Computed density of states near the Fermi level, formation energy, mean nearest-neighbour distance and density for crystals of three elements

For 11 crystals of three elements, the density of states near the Fermi level, formation energy, mean nearest-neighbour distance and density were calculated with PBE using GPAW. The results are tabulated below.

| crystal | structure | DOS within 0.2 eV of the Fermi level (states/eV per atom) | formation energy (eV/atom) | mean nearest-neighbour distance (Å) | density (g/cm³) |
|---|---|---|---|---|---|
| KBa6Sc | P-6m2 | 2.0 | 0.2301 | 4.2197 | 3.358 |
| Co2NiAg | Pmm2 | 1.2 | 0.3059 | 2.5137 | 9.279 |
| NbAl4Mo | F222 | 0.8 | -0.1679 | 2.6973 | 5.083 |
| TaMoC2 | P-3m1 | 0.6 | -0.1084 | 2.2328 | 11.220 |
| Sc2Ge2B | I4/mmm | 0.6 | -0.0833 | 2.2618 | 4.301 |
| AlGaBi2 | P4/mmm | 0.6 | 0.1825 | 3.2462 | 8.264 |
| MoSeO6 | P4/mmm | 0.5 | -0.8330 | 1.8739 | 4.220 |
| Ta2VC3 | Immm | 0.4 | -0.5652 | 2.1771 | 11.710 |
| ZrAlCu2 | Heusler | 0.3 | -0.3729 | 2.7073 | 6.666 |
| CaSnS3 | P4mm | 0.2 | -0.8833 | 2.5435 | 3.127 |
| Mg3PbS4 | Pm-3m | 0.0 | -1.0701 | 2.7442 | 4.101 |

Across the table, the density of states near the Fermi level ranged from 0.0 states/eV per atom for Mg3PbS4 to 2.0 states/eV per atom for KBa6Sc. Where the density of states near the Fermi level was higher, the formation energy was usually higher too. An exception appeared between NbAl4Mo and Sc2Ge2B. The density of states near the Fermi level was 0.8 states/eV per atom for NbAl4Mo and 0.6 states/eV per atom for Sc2Ge2B, but the formation energy was -0.1679 eV/atom and -0.0833 eV/atom, so the formation energy of NbAl4Mo was lower.

Volumes from PBE tend to be somewhat larger than measured ones, which makes the computed densities slightly low.